# Table of band gap, mean nearest-neighbour distance, density and maximum zone-centre phonon frequency without LO shift: crystals that contain phosphorus

Each of the 18 crystals that contain phosphorus below was calculated with PBEsol in the unnamed plane-wave code, and the table gives the resulting band gap, mean nearest-neighbour distance, density and maximum zone-centre phonon frequency without LO shift.

| crystal | structure | band gap (eV) | mean nearest-neighbour distance (Å) | density (g/cm³) | max. phonon at Γ, no LO shift (cm⁻¹) |
|---|---|---|---|---|---|
| MgAlPO5 | P2_1/c | 5.085 | 1.65 | 2.7 | 1154.79 |
| CsP4F13 | I-4 | 4.548 | 1.74 | 2.6 | 815.42 |
| AlB5As2P4 | Cm | 0.614 | 2.01 | 3.6 | 787.05 |
| In6PN5 | P31m | 0.000 | 2.19 | 6.5 | 555.54 |
| AgSi2P3 | Imm2 | 0.000 | 2.26 | 3.7 | 516.66 |
| W3P2C | R32 | 0.000 | 2.34 | 13.3 | 495.05 |
| AlGa5As2P4 | P3m1 | 0.383 | 2.35 | 4.2 | 454.50 |
| Al3GaInP5 | R3m | 1.037 | 2.38 | 3.3 | 459.61 |
| Al2Ga4As3P3 | Pm | 1.174 | 2.38 | 4.2 | 419.24 |
| Al5InP6 | C222 | 1.493 | 2.38 | 2.8 | 442.29 |
| AlGa3As2P2 | Cm | 1.169 | 2.38 | 4.3 | 426.87 |
| Al5GaAs3P3 | P3m1 | 1.219 | 2.39 | 3.4 | 454.37 |
| AlGa5As5P | P3m1 | 0.649 | 2.42 | 4.9 | 374.39 |
| Al4SbAs2P | P3m1 | 0.495 | 2.46 | 3.6 | 429.45 |
| Lu4PN3 | Pm-3m | 0.000 | 2.46 | 10.8 | 443.99 |
| Al2SbP | P-4m2 | 0.548 | 2.47 | 3.5 | 383.96 |
| Ta2AsP | P-6m2 | 0.000 | 2.54 | 12.0 | 380.52 |
| Nb2AsP | Imm2 | 0.000 | 2.54 | 7.4 | 377.30 |

Crystals with a higher maximum zone-centre phonon frequency without LO shift mostly have a smaller mean nearest-neighbour distance, though not in every case. Lu4PN3 and Al2Ga4As3P3 go the other way. Although the maximum zone-centre phonon frequency without LO shift of Lu4PN3 is higher (443.99 cm⁻¹ versus 419.24 cm⁻¹), its mean nearest-neighbour distance of 2.46 Å is larger than the 2.38 Å found for Al2Ga4As3P3.

Measured band gaps are usually larger than those calculated with PBEsol. Calculations of this kind do not show whether all of these crystals can be made. Some of them exist only on paper.